The following table gives calculated band gaps for 7 crystals that contain magnesium. The calculations used RS-DDH as implemented in the unnamed plane-wave code. The crystal structures were relaxed beforehand with r2SCAN. Unlike the other columns, the mean atomic mass derives from the formula rather than from the calculations.

```
crystal           band gap (eV)  mean atomic mass (u)
MgTe (NiAs type)           1.56                    76
MgSnO3 (Cmcm)              4.60                    38
SrMgO2 (Cmcm)              6.33                    36
Mg2GeSnO6 (C2/m)           5.08                    34
MgGeO3 (Cmcm)              5.69                    29
MgAl2O4 (spinel)           8.79                    20
MgO2 (Pa-3)                8.18                    19
```

Where the band gap is larger, the mean atomic mass is usually lower. Take SrMgO2 and Mg2GeSnO6. The band gap of SrMgO2 is larger, 6.33 eV against 5.08 eV, but its mean atomic mass, 36 u, is higher than that of Mg2GeSnO6, 34 u.